## Results for single layers: mean nearest-neighbour distance and density of states near the Fermi level

rVV10 calculations in VASP 6.6.1 gave the mean nearest-neighbour distance and density of states near the Fermi level listed here for 9 single layers.

| crystal | mean nearest-neighbour distance (Å) | DOS within 0.2 eV of the Fermi level (states/eV per atom) |
|---|---|---|
| NbS2 | 2.5142 | 0.67 |
| ReWSeS3 | 2.4472 | 0.54 |
| CrGa2S4 | 2.3318 | 0.40 |
| In2SnTe2Se2 | 2.9087 | 0.33 |
| CdAgSb3 | 2.9303 | 0.45 |
| ReMoSeS3 | 2.4430 | 0.56 |
| TiReSeS3 | 2.4329 | 0.33 |
| TiSnSe4 | 2.6361 | 0.24 |
| FeI2 | 2.8515 | 1.14 |

No clear relation between mean nearest-neighbour distance and density of states near the Fermi level was found in this table. Of the crystals listed, FeI2 had the highest density of states near the Fermi level, 1.14 states/eV per atom, and TiSnSe4 the lowest density of states near the Fermi level, 0.24 states/eV per atom. Of the crystals listed, 5 contain selenium. Their mean density of states near the Fermi level was 0.40 states/eV per atom, that of the others 0.67 states/eV per atom.